# Calculated formation energy, maximum zone-centre phonon frequency without LO shift, minimum optical phonon frequency and Poisson's ratio for crystals of space group C2/m

Below are 15 crystals of space group C2/m. We calculated their formation energy, maximum zone-centre phonon frequency without LO shift, minimum optical phonon frequency and Poisson's ratio with SevenNet-l3i5, using SevenNet 0.13.0.

```json
[
  {"crystal": "Lu2Sn2O7", "formation energy (eV/atom)": -2.49, "max. phonon at Γ, no LO shift (cm⁻¹)": 863.25, "min. optical phonon at Γ (cm⁻¹)": -58, "Poisson's ratio": 0.3551},
  {"crystal": "Ca2HfRuO6", "formation energy (eV/atom)": -2.57, "max. phonon at Γ, no LO shift (cm⁻¹)": 769.17, "min. optical phonon at Γ (cm⁻¹)": 101, "Poisson's ratio": 0.3373},
  {"crystal": "K8NbGaO8", "formation energy (eV/atom)": -1.50, "max. phonon at Γ, no LO shift (cm⁻¹)": 709.84, "min. optical phonon at Γ (cm⁻¹)": -180, "Poisson's ratio": 0.3296},
  {"crystal": "LiAu7O4", "formation energy (eV/atom)": -0.24, "max. phonon at Γ, no LO shift (cm⁻¹)": 652.26, "min. optical phonon at Γ (cm⁻¹)": -109, "Poisson's ratio": 0.4603},
  {"crystal": "Y6AlGaN8", "formation energy (eV/atom)": -1.34, "max. phonon at Γ, no LO shift (cm⁻¹)": 587.29, "min. optical phonon at Γ (cm⁻¹)": 49, "Poisson's ratio": 0.3141},
  {"crystal": "Ti4NbN5", "formation energy (eV/atom)": -1.62, "max. phonon at Γ, no LO shift (cm⁻¹)": 581.40, "min. optical phonon at Γ (cm⁻¹)": 131, "Poisson's ratio": 0.3124},
  {"crystal": "Ti4Cr3N7", "formation energy (eV/atom)": -1.18, "max. phonon at Γ, no LO shift (cm⁻¹)": 520.64, "min. optical phonon at Γ (cm⁻¹)": 76, "Poisson's ratio": 0.3317},
  {"crystal": "Zr7NbN8", "formation energy (eV/atom)": -1.62, "max. phonon at Γ, no LO shift (cm⁻¹)": 505.05, "min. optical phonon at Γ (cm⁻¹)": 77, "Poisson's ratio": 0.3002},
  {"crystal": "MnFe6", "formation energy (eV/atom)": -0.04, "max. phonon at Γ, no LO shift (cm⁻¹)": 308.17, "min. optical phonon at Γ (cm⁻¹)": 133, "Poisson's ratio": 0.3574},
  {"crystal": "Lu3In2P5", "formation energy (eV/atom)": -0.90, "max. phonon at Γ, no LO shift (cm⁻¹)": 285.96, "min. optical phonon at Γ (cm⁻¹)": 50, "Poisson's ratio": 0.3459},
  {"crystal": "Ni5Pt", "formation energy (eV/atom)": 0.00, "max. phonon at Γ, no LO shift (cm⁻¹)": 276.35, "min. optical phonon at Γ (cm⁻¹)": 75, "Poisson's ratio": 0.3520},
  {"crystal": "MnRu5Sn6", "formation energy (eV/atom)": -0.13, "max. phonon at Γ, no LO shift (cm⁻¹)": 233.39, "min. optical phonon at Γ (cm⁻¹)": 42, "Poisson's ratio": 0.3686},
  {"crystal": "AgPt2Ir", "formation energy (eV/atom)": 0.17, "max. phonon at Γ, no LO shift (cm⁻¹)": 199.71, "min. optical phonon at Γ (cm⁻¹)": 59, "Poisson's ratio": 0.3732},
  {"crystal": "Ta6Nb", "formation energy (eV/atom)": 0.00, "max. phonon at Γ, no LO shift (cm⁻¹)": 170.10, "min. optical phonon at Γ (cm⁻¹)": 71, "Poisson's ratio": 0.4524},
  {"crystal": "Cd4PbSe5", "formation energy (eV/atom)": -0.50, "max. phonon at Γ, no LO shift (cm⁻¹)": 152.00, "min. optical phonon at Γ (cm⁻¹)": 36, "Poisson's ratio": 0.3219}
]
```

- Zr7NbN8 has the lowest Poisson's ratio of all entries. LiAu7O4 has the highest Poisson's ratio.
- Crystals with a higher Poisson's ratio tend to have a higher formation energy as well.
- Compare Lu2Sn2O7 (Poisson's ratio 0.3551, formation energy −2.49 eV/atom) with Cd4PbSe5 (Poisson's ratio 0.3219, formation energy −0.50 eV/atom). Lu2Sn2O7 has the higher Poisson's ratio, yet the lower formation energy.
- 4 crystals in the table contain nitrogen. Their mean Poisson's ratio is 0.3146. For the others, the mean is 0.3685.
- Lu2Sn2O7 and MnFe6 have almost the same Poisson's ratio, 0.3551 and 0.3574. Their formation energy differs clearly: −2.49 eV/atom for Lu2Sn2O7, −0.04 eV/atom for MnFe6.

Check the table for negative frequencies. Each one is an imaginary frequency. When you find one, the structure is not stable in this form.